Lattice parameter b and lattice parameter c calculated for crystals of space group P-1 that contain carbon

Calculated values of the lattice parameter b and lattice parameter c for 6 crystals of space group P-1 that contain carbon are summarized below. The calculations used PBE as implemented in VASP. Unlike the other columns, the mean atomic mass is fixed by the formula and was not calculated.

| crystal | mean atomic mass (u) | b (Å) | c (Å) |
|---|---|---|---|
| Tb2Mn14Ga3C2 | 63 | 6.57 | 6.586 |
| CaCd3C4O12 | 31 | 6.62 | 8.297 |
| Rb3Ag2AuC6N6 | 46 | 8.01 | 9.970 |
| Rb3AgAu2C6N6 | 51 | 8.00 | 9.955 |
| Ag2CO3 | 46 | 5.42 | 7.525 |
| Ca3CdC4O12 | 24 | 6.66 | 8.453 |

In general, the lattice parameter c is larger where the lattice parameter b is larger, with some exceptions. Compared with Ag2CO3, Tb2Mn14Ga3C2 has a larger lattice parameter b (6.57 Å versus 5.42 Å) but a lattice parameter c that is smaller (6.586 Å versus 7.525 Å), contrary to the general tendency. The lattice parameter b ranges from 5.42 Å for Ag2CO3 to 8.01 Å for Rb3Ag2AuC6N6.